## Worked example on crystals of two elements: density of states near the Fermi level, elastic constant C44 and Young's modulus

We calculated the density of states near the Fermi level, elastic constant C44 and Young's modulus for 16 crystals of two elements with r2SCAN in the unnamed code. The results are given in the table.

<table>
<tr><th>crystal</th><th>DOS within 0.2 eV of the Fermi level (states/eV per atom)</th><th>C44 (GPa)</th><th>Young's modulus (GPa)</th></tr>
<tr><td>Nb3W5 (Im-3m)</td><td>0.4</td><td>87.0</td><td>272</td></tr>
<tr><td>Hf3Ge (Pm-3n)</td><td>1.1</td><td>34.8</td><td>134</td></tr>
<tr><td>TiIr3 (I4/mmm)</td><td>0.7</td><td>223.6</td><td>466</td></tr>
<tr><td>AlAu (R-3m)</td><td>0.3</td><td>53.6</td><td>56</td></tr>
<tr><td>ZrIr3 (Cu3Au type)</td><td>0.6</td><td>213.7</td><td>417</td></tr>
<tr><td>ScSe (rock salt)</td><td>0.6</td><td>26.5</td><td>115</td></tr>
<tr><td>Zn3Mo (Cu3Au type)</td><td>0.2</td><td>103.9</td><td>222</td></tr>
<tr><td>ThC (rock salt)</td><td>0.4</td><td>85.4</td><td>196</td></tr>
<tr><td>Cd3Ni (Cu3Au type)</td><td>0.4</td><td>44.4</td><td>78</td></tr>
<tr><td>YAu (CsCl type)</td><td>0.5</td><td>34.8</td><td>88</td></tr>
<tr><td>YPb3 (Cu3Au type)</td><td>0.6</td><td>20.0</td><td>27</td></tr>
<tr><td>NbSi2 (P6_422)</td><td>0.4</td><td>144.2</td><td>358</td></tr>
<tr><td>Ti2N (rutile)</td><td>0.5</td><td>153.2</td><td>308</td></tr>
<tr><td>ThSn3 (Cu3Au type)</td><td>0.7</td><td>40.7</td><td>80</td></tr>
<tr><td>VO (Pm-3m)</td><td>0.6</td><td>128.1</td><td>420</td></tr>
<tr><td>Zr3Al (Pm-3n)</td><td>1.1</td><td>45.3</td><td>131</td></tr>
</table>

The table showed a tendency for the elastic constant C44 to be higher in crystals whose Young's modulus was higher. For Hf3Ge compared with AlAu, the tendency was reversed. The Young's modulus was 134 GPa against 56 GPa, while the elastic constant C44 was 34.8 GPa against 53.6 GPa, so Hf3Ge had the higher Young's modulus and still the lower elastic constant C44. Another departure appeared when ScSe was compared with Cd3Ni. Although ScSe had a higher Young's modulus (115 GPa versus 78 GPa), the elastic constant C44 we obtained for it, 26.5 GPa, was lower than that of Cd3Ni, which was 44.4 GPa. The highest elastic constant C44 in the table belonged to TiIr3, at 223.6 GPa, while YPb3 had the lowest elastic constant C44, at 20.0 GPa. With a Young's modulus of 417 GPa, ZrIr3 was close to VO at 420 GPa. Their elastic constants C44, however, were clearly apart, at 213.7 GPa and 128.1 GPa.